**Table of defect formation energy, density of states near the Fermi level and outward shift of the neighbours: point defects in crystals that contain tungsten**

Logged here are 12 point defects in crystals that contain tungsten with their defect formation energy, density of states near the Fermi level and outward shift of the neighbours, computed at the r2SCAN level using VASP.

```
crystal    crystal structure                                                           defect  defect formation energy (eV)  DOS within 0.4 eV of the Fermi level (states/eV per atom)  mean outward shift of neighbours (Å)
W4MoSi10                Immm                        W vacancy (site 1 of 2), cell of 29 atoms                         3.671                                                        0.1                                 −0.04
Ta3WN4                 P-6m2                               Ta-on-W antisite, cell of 32 atoms                        −2.843                                                        0.2                                  0.00
ReW2O9                  Cmmm                        O vacancy (site 1 of 4), cell of 23 atoms                         3.749                                                        0.2                                  0.24
Al5CuWMo              P4/mmm                               Al-on-W antisite, cell of 32 atoms                         1.706                                                        0.3                                  0.01
TaWMo2Si8               Pmmm       Si vacancy (next to 4 Mo, 5 Si and 1 Ta), cell of 23 atoms                         2.886                                                        0.3                                  0.01
HfTiW2O8                Cmm2                 Hf-on-W antisite (site 2 of 2), cell of 24 atoms                        −5.581                                                        0.3                                  0.09
TaWMo2P4                Amm2                       Mo vacancy (site 1 of 2), cell of 23 atoms                         2.193                                                        0.3                                 −0.04
TiNbW2Si4               Pmm2  Ti-on-W antisite (next to 4 Nb, 6 Si and 2 W), cell of 32 atoms                        −1.381                                                        0.4                                  0.02
Hf3Al2WC2               P3m1                       Hf vacancy (site 2 of 3), cell of 31 atoms                         5.828                                                        0.4                                  0.09
TaW6Mo                  R-3m                                     Mo vacancy, cell of 31 atoms                         4.250                                                        0.5                                 −0.03
TaWMoN3                   R3                              Mo-on-Ta antisite, cell of 24 atoms                         1.774                                                        0.5                                  0.03
TiWN2                   P3m1                        W vacancy (site 1 of 2), cell of 31 atoms                         0.701                                                        0.5                                 −0.09
```

Sorting by outward shift of the neighbours does not bring the defect formation energy into any recognisable order here. Of the crystals listed, 3 contain titanium. Their mean defect formation energy is −2.087 eV, whilst the others come to 2.579 eV. The defect formation energy is highest for the Hf vacancy in Hf3Al2WC2 (5.828 eV) and lowest for the Hf-on-W antisite in HfTiW2O8 (−5.581 eV). The defects are neutral, and their energies are for atoms exchanged with the pure elements.